Crystals of space group Cm and their calculated minimum optical phonon frequency, Young's modulus and formation energy

Calculations with PET-OMat-S in UPET provide the minimum optical phonon frequency, Young's modulus and formation energy of the 10 crystals of space group Cm compiled below.

```
crystal       min. optical phonon at Γ (cm⁻¹)  Young's modulus (GPa)  formation energy (eV/atom)
ZrTi6C2N5                               169.0                  406.7                      -1.529
Ta4Nb2N3                                109.6                  300.7                      -0.925
HfNbAs4                                  87.4                  134.9                      -0.546
Ni5Pt3Si8                                77.2                  177.1                      -0.541
Al5GaSbP5                                59.7                  104.1                      -0.484
Al3Ga2Sb2As3                             52.1                   86.2                      -0.303
Ge3Sn2Te4Se                              37.3                   41.4                      -0.190
InB4P5                                   87.3                  226.9                      -0.170
Ge13C3                                   47.8                  118.2                       0.426
AlB3Bi2As2                               49.2                  113.8                       0.459
```

AlB3Bi2As2 has the highest formation energy in the table (0.459 eV/atom), and ZrTi6C2N5 the lowest formation energy (-1.529 eV/atom). Crystals with a higher formation energy tend to have a lower minimum optical phonon frequency. InB4P5 and Al5GaSbP5 run counter to this trend. The formation energy is -0.170 eV/atom for InB4P5 and -0.484 eV/atom for Al5GaSbP5, whereas the minimum optical phonon frequency is 87.3 cm⁻¹ and 59.7 cm⁻¹, so that the minimum optical phonon frequency of InB4P5 is higher despite its higher formation energy. A similar departure occurs for AlB3Bi2As2 and Ge3Sn2Te4Se. Although AlB3Bi2As2 has the higher formation energy (0.459 eV/atom, compared with -0.190 eV/atom for Ge3Sn2Te4Se), the minimum optical phonon frequency of AlB3Bi2As2 is higher, at 49.2 cm⁻¹ against 37.3 cm⁻¹.